# Results for crystals that contain scandium: elastic constant C11, Poisson's ratio, mean nearest-neighbour distance and Young's modulus

The following table gives calculated values of the elastic constant C11, Poisson's ratio, mean nearest-neighbour distance and Young's modulus for 8 crystals that contain scandium. All calculations were carried out with PET-MAD-S 1.6 in UPET 0.3.1.

```
crystal             C11 (GPa)  Poisson's ratio  mean nearest-neighbour distance (Å)  Young's modulus (GPa)
YSc2N3 (I4/mmm)        355.69           0.1676                               2.2107                  333.2
Sc3ZrN4 (Pm-3m)        455.26           0.1770                               2.2556                  409.2
Sc3GaN4 (I4/mmm)       366.01           0.2069                               2.1919                  352.5
Sc3In2N5 (I4/mmm)      387.05           0.2245                               2.2482                  315.0
LaScInN3 (I4mm)        274.01           0.2833                               2.2194                  176.1
ScInO3 (P6_3/mmc)      270.11           0.3329                               2.0834                  167.7
YScIn2N4 (P3m1)        204.40           0.3488                               2.1501                  104.8
LaSc2S4Cl (P4/mmm)      89.36           0.3674                               2.5583                   44.9
```

The values of the Poisson's ratio spanned the range between YSc2N3, with 0.1676, and LaSc2S4Cl, with 0.3674. As a tendency, the Poisson's ratio decreased across the table as the Young's modulus increased. This did not hold for Sc3ZrN4 and YSc2N3. The Young's modulus of Sc3ZrN4 was higher (409.2 GPa against 333.2 GPa), while its Poisson's ratio was higher (0.1770 against 0.1676). The mean Poisson's ratio was 0.2974 for the 4 crystals that contain indium and 0.2297 for the others.